What follows is a table of 17 crystals of space group Imm2. The Poisson's ratio, transverse speed of sound and Young's modulus in it were calculated at the MACE-MPA-0 level with MACE.

```
crystal	Poisson's ratio	transverse speed of sound (km/s)	Young's modulus (GPa)
HfTiNb2Si8	0.262	4.036	239.53
ZrHf3N4	0.258	3.532	376.91
Al5As4P	0.313	3.315	97.82
Ti2VW3N6	0.307	3.760	416.83
AlIn2As2P	0.316	2.467	74.02
La3Lu	0.327	1.330	32.88
Hf3Ti2Nb2C7	0.216	4.557	465.23
Hf2Ti4TaNbO16	0.303	3.584	214.11
Zr3Si3N8	0.310	3.618	158.39
Al2CoPt	0.367	2.396	152.57
TaNbP2	0.253	3.687	306.51
Zr2VCN2	0.265	4.343	315.98
MgZn4S5	0.321	2.780	72.76
Ge9Sn	0.276	2.603	90.81
AlGaInN3	0.282	3.779	204.79
Ga5AsP4	0.274	3.152	107.57
Al3CoCu3	0.339	2.666	116.67
```

If you sort by transverse speed of sound, Hf3Ti2Nb2C7 comes out on top with 4.557 km/s and La3Lu at the bottom with 1.330 km/s. There is a general tendency for the transverse speed of sound to be higher when the Young's modulus is higher, but it is a tendency, not a strict rule.

For ZrHf3N4 and AlGaInN3, the Young's modulus is 376.91 GPa and 204.79 GPa, and the transverse speed of sound is 3.532 km/s and 3.779 km/s. Here the crystal with the higher Young's modulus has the lower transverse speed of sound, against the tendency. Among the 4 crystals that contain titanium, the mean transverse speed of sound is 3.984 km/s. The remaining crystals give 3.051 km/s.